Values of band gap, density and volume per atom for crystals of space group Pn-3m

Each row of the table is one of 8 crystals of space group Pn-3m. The columns hold band gap, density and volume per atom, and these were computed in GPAW 26.7.0 with r2SCAN.

\begin{tabular}{lrrr}
\hline
crystal & band gap (eV) & density (g/cm³) & volume per atom (Å³) \\
\hline
Hg3Sb2 & 0.000 & 8.8 & 31.906 \\
Ag2O3 & 0.000 & 6.9 & 12.704 \\
Zn3As2 & 0.000 & 5.7 & 20.044 \\
In2O & 0.000 & 6.4 & 21.091 \\
Cu2O & 0.770 & 6.1 & 12.920 \\
Mg3As2 & 1.238 & 3.2 & 23.450 \\
Cu2S & 1.669 & 4.5 & 19.725 \\
Cu2Se & 1.929 & 4.9 & 23.104 \\
\hline
\end{tabular}

Most crystals with a larger band gap have a lower density. This is a tendency, not a strict rule. Cu2Se and Mg3As2 go against this tendency. Cu2Se has the larger band gap of the two (1.929 eV and 1.238 eV), but its density of 4.9 g/cm³ is higher than that of Mg3As2, which is 3.2 g/cm³.